The table below gathers 13 crystals of space group I-42m that contain oxygen and gives their band gap and formation energy, all calculated with PBEsol in VASP 6.6.1.

| crystal | band gap (eV) | formation energy (eV/atom) |
|---|---|---|
| LiLaTi2O6 | 2.11 | -3.138 |
| TaSbO4F2 | 1.92 | -2.221 |
| SrCaPb2O6 | 0.22 | -1.767 |
| ScZr2AuO6 | 0.00 | -2.668 |
| LaTi2O6 | 0.00 | -3.006 |
| YTlSn2O6 | 0.00 | -1.930 |
| KAg2AsO4 | 0.00 | -1.028 |
| BeHg3O4 | 0.00 | -0.828 |
| RbScTa2O6 | 0.00 | -2.626 |
| SrEuTi2O6 | 0.00 | -3.305 |
| KScNb2O6 | 0.00 | -2.656 |
| KYNb2O6 | 0.00 | -2.763 |
| KLaNb2O6 | 0.00 | -2.858 |

No consistent relation between the formation energy and the band gap emerges from these values. The highest formation energy in the table belongs to BeHg3O4, at -0.828 eV/atom, while SrEuTi2O6 sits at the other end with -3.305 eV/atom.

As a rule, PBEsol yields band gaps somewhat smaller than those obtained by measurement. Calculations of this kind cannot tell whether all of these crystals can actually be made, and some of them exist only on paper.